Results for point defects in crystals that contain oxygen: distance to the site's neighbours, change in volume per atom and gap between filled and empty levels

We have now completed r2SCAN calculations in the unnamed code for 12 point defects in crystals that contain oxygen, and the table below gives the resulting distance to the site's neighbours, change in volume per atom and gap between filled and empty levels for each of them.

| crystal | crystal structure | defect | mean distance to neighbours (Å) | change in volume (%) | gap between filled and empty levels (eV) |
|---|---|---|---|---|---|
| Zn3AlInO6 | R3m | Tl-doped, cell of 44 atoms | 2.2079 | 2.517 | 0.0 |
| Sr3Ti2O7 | I4/mmm | S-doped, cell of 48 atoms | 2.3300 | 2.696 | 1.9 |
| SnO2 | Pbcn | 6.25% F | 2.2169 | 3.010 | 0.0 |
| BiFeO3 | R3c | Ag-doped, cell of 40 atoms | 2.1858 | 1.560 | 0.3 |
| Sc2AlInO6 | R3 | Er-doped, cell of 40 atoms | 2.2453 | 1.125 | 3.4 |
| LuYTa2O8 | C2 | 12.5% N | 2.0040 | 1.608 | 1.1 |
| SiO2 | P4_12_12 | 25% Fe | 1.7740 | −1.273 | 0.9 |
| Ca2Ga2O5 | Ima2 | Al-doped, cell of 36 atoms | 1.9369 | −1.069 | 3.2 |
| MgBi2O6 | P4_2/mnm | As-doped, cell of 36 atoms | 1.8843 | −3.257 | 0.1 |
| TiO2 | Pbcn | 6.25% Ga | 1.9834 | 0.127 | 0.0 |
| PbO2 | Pbcn | Bi-doped, cell of 24 atoms | 2.1442 | 1.253 | 0.0 |
| CaTiO3 | Pnma | 25% Ta | 1.9825 | 2.664 | 0.0 |

Of all the entries, S-doped Sr3Ti2O7 shows the largest distance to the site's neighbours, namely 2.3300 Å, and SiO2 with 25% Fe the smallest, namely 1.7740 Å. There is a general tendency for the change in volume per atom to be larger where the distance to the site's neighbours is larger, even if not every crystal follows it. The comparison between Er-doped Sc2AlInO6 and CaTiO3 with 25% Ta runs the other way. Although the distance to the site's neighbours of Er-doped Sc2AlInO6 is larger, at 2.2453 Å against 1.9825 Å, its change in volume per atom is smaller, at 1.125 % against 2.664 %. Although the distance to the site's neighbours of TiO2 with 6.25% Ga (1.9834 Å) is very close to that of CaTiO3 with 25% Ta (1.9825 Å), the two differ clearly in change in volume per atom, with 0.127 % against 2.664 %.